The table lists the elastic constant C33, basal-plane Drude plasma energy and basal-plane phonon-limited resistivity at 300 K of 9 crystals that contain aluminium, calculated with PBEsol in the unnamed plane-wave code.

| crystal | structure | C33 (GPa) | basal-plane Drude plasma energy (eV) | basal-plane phonon-limited resistivity at 300 K (μΩ cm) |
|---|---|---|---|---|
| Al3NiCuRu | P3m1 | 325 | 5.330 | 17.2 |
| V2Al | I4/mmm | 248 | 4.688 | 20.4 |
| AlCuIr | P3m1 | 358 | 5.902 | 17.0 |
| Al2CuRh | P3m1 | 266 | 6.275 | 11.3 |
| V2AlC | R-3m | 329 | 3.800 | 31.3 |
| BaAl2AuGe | I4mm | 108 | 4.304 | 19.9 |
| Hf2Al3Ir | R-3m | 314 | 3.722 | 33.5 |
| TaAl3Ru2 | P4mm | 264 | 3.190 | 37.3 |
| TiNbAl2 | I4/mmm | 193 | 4.532 | 25.2 |

No clear relation between elastic constant C33 and basal-plane Drude plasma energy appears in this table. AlCuIr has the highest elastic constant C33 in the table, 358 GPa. The lowest is that of BaAl2AuGe, 108 GPa. Mean elastic constant C33: 316 GPa for the 3 crystals that contain copper, 243 GPa for the rest.